## Crystals of space group P6_3/mmc and their elastic constant C13, bulk modulus and elastic constant C33

The table below lists 18 crystals of space group P6_3/mmc with their elastic constant C13, bulk modulus and elastic constant C33. All values were calculated with r2SCAN in the unnamed code.

| crystal | C13 (GPa) | bulk modulus (GPa) | C33 (GPa) |
|---|---|---|---|
| Rb3Cr2Cl9 | 5.8 | 14.3 | 28 |
| Rb3W2Cl9 | 8.7 | 15.7 | 33 |
| Na2Te | 11.0 | 22.3 | 27 |
| Na2S | 15.4 | 31.5 | 35 |
| BaTaS3 | 22.1 | 54.4 | 165 |
| BaNbS3 | 22.4 | 53.0 | 155 |
| SrCuN | 48.4 | 95.1 | 157 |
| MnAl2Si | 57.0 | 153.0 | 264 |
| Zr2AlC | 65.5 | 130.9 | 239 |
| Zr2SnC | 88.4 | 137.4 | 255 |
| MgWN2 | 90.6 | 278.7 | 566 |
| ScZn4InO7 | 95.6 | 154.3 | 242 |
| Ti3SiC2 | 103.6 | 192.5 | 371 |
| CuScO2 | 105.9 | 149.9 | 394 |
| CdWN2 | 107.0 | 219.8 | 304 |
| ZnWN2 | 130.9 | 289.4 | 514 |
| Nb2GaC | 143.3 | 189.3 | 293 |
| Ta4SiC3 | 212.2 | 281.1 | 422 |

On the whole, a higher elastic constant C13 goes with a higher bulk modulus in this table. Expect some exceptions. Compare CuScO2 with MgWN2: CuScO2 has a higher elastic constant C13 (105.9 GPa versus 90.6 GPa), and still its bulk modulus of 149.9 GPa is lower than the 278.7 GPa of MgWN2. Crystals that contain carbon (5 of them) have a mean elastic constant C13 of 122.6 GPa, whereas the other crystals average 55.4 GPa. Among these crystals, Ta4SiC3 has the highest elastic constant C13 (212.2 GPa) and Rb3Cr2Cl9 the lowest (5.8 GPa).